# Maximum zone-centre phonon frequency without LO shift, band gap and minimum optical phonon frequency of crystals that contain barium

For 6 crystals that contain barium, the maximum zone-centre phonon frequency without LO shift, band gap and minimum optical phonon frequency were calculated with PBE. The calculations were run in Quantum ESPRESSO 7.5, and the results are collected in the table below.

| crystal | structure | max. phonon at Γ, no LO shift (cm⁻¹) | band gap (eV) | min. optical phonon at Γ (cm⁻¹) |
|---|---|---|---|---|
| BaPbP | P-6m2 | 188.6 | 0.000 | 58.7 |
| Ba2TeO | R-3m | 212.8 | 1.060 | 17.4 |
| Ba3CdF8 | Pm-3m | 325.8 | 4.479 | -107.0 |
| BaLiF3 | cubic perovskite | 348.0 | 6.665 | 112.5 |
| Ba2SnO4 | I4/mmm | 541.8 | 2.416 | 77.4 |
| BaB6 | Pm-3m | 1095.4 | 0.000 | 184.1 |

No clear trend connects the minimum optical phonon frequency with the band gap here. Negative entries in the phonon table are to be read as imaginary frequencies. An imaginary frequency means that the structure cannot remain stable in this form.